## Record of work function and density of states near the Fermi level for single layers

Below: work function and density of states near the Fermi level for 15 single layers, as calculated with PBE in VASP 6.6.1. The calculations started from structures already relaxed with PBEsol.

| crystal | work function (eV) | DOS within 0.2 eV of the Fermi level (states/eV per atom) |
|---|---|---|
| SrSbSe2Br | 4.6 | 0.361 |
| MnGeP2Te6 | 4.3 | 0.535 |
| FeClO | 6.3 | 0.933 |
| ReMoTe4 | 4.4 | 0.359 |
| ZrTiSnTe6 | 5.0 | 0.431 |
| TaWTe4 | 4.9 | 0.662 |
| ZrSnSe4 | 5.8 | 0.195 |
| NbSe2 | 5.5 | 0.866 |
| VBrO | 5.0 | 0.769 |
| CoPd5Br2 | 5.0 | 1.135 |
| WSnSe4 | 5.1 | 0.429 |
| NbTeSe | 5.0 | 0.956 |
| AlPd5I2 | 4.3 | 0.365 |
| CoNiO4 | 7.7 | 0.419 |
| TiMoTe4 | 4.8 | 0.681 |

CoPd5Br2 came out with the highest density of states near the Fermi level (1.135 states/eV per atom), while ZrSnSe4 had the lowest density of states near the Fermi level (0.195 states/eV per atom). In this table, knowing the density of states near the Fermi level of a crystal said little about its work function. The mean density of states near the Fermi level was 0.352 states/eV per atom among the 3 crystals that contain tin and 0.670 states/eV per atom among the rest.